**The change in volume per atom and distance to the site's neighbours of point defects in crystals that contain oxygen**

In this section we turn to 8 point defects in crystals that contain oxygen, whose change in volume per atom and distance to the site's neighbours were calculated with PBEsol using SIESTA and are set out in the table below.

| crystal | crystal structure | defect | change in volume (%) | mean distance to neighbours (Å) |
|---|---|---|---|---|
| Li2NbBiO6 | R-3 | W-doped, cell of 40 atoms | 0.69 | 1.93 |
| TlW6O18 | P6mm | Nb-doped, cell of 25 atoms | 1.90 | 1.98 |
| WO3 | P6/mmm | Cu-doped, cell of 24 atoms | −0.85 | 1.93 |
| CaCuO2 | P4/mmm | 25% Ag | 3.83 | 2.06 |
| TiSiO4 | Cmmm | 25% Al | 1.64 | 1.92 |
| Si3Bi2O9 | P6_3/m | S-doped, cell of 28 atoms | 5.26 | 2.13 |
| ScTaO4 | I-4m2 | 25% F | 4.31 | 2.16 |
| BaSrNb2O6 | P4/mmm | 16.7% F | 2.49 | 2.06 |

The distances to the site's neighbours range from 1.92 Å for TiSiO4 with 25% Al up to 2.16 Å for ScTaO4 with 25% F. A tendency can be seen between the two properties, in that a larger distance to the site's neighbours usually comes with a larger change in volume per atom. A departure from this tendency is seen for Cu-doped WO3 and TiSiO4 with 25% Al. Of the two, Cu-doped WO3 has the larger distance to the site's neighbours, 1.93 Å compared with 1.92 Å, whereas its change in volume per atom, −0.85 %, is smaller than the 1.64 % of TiSiO4 with 25% Al.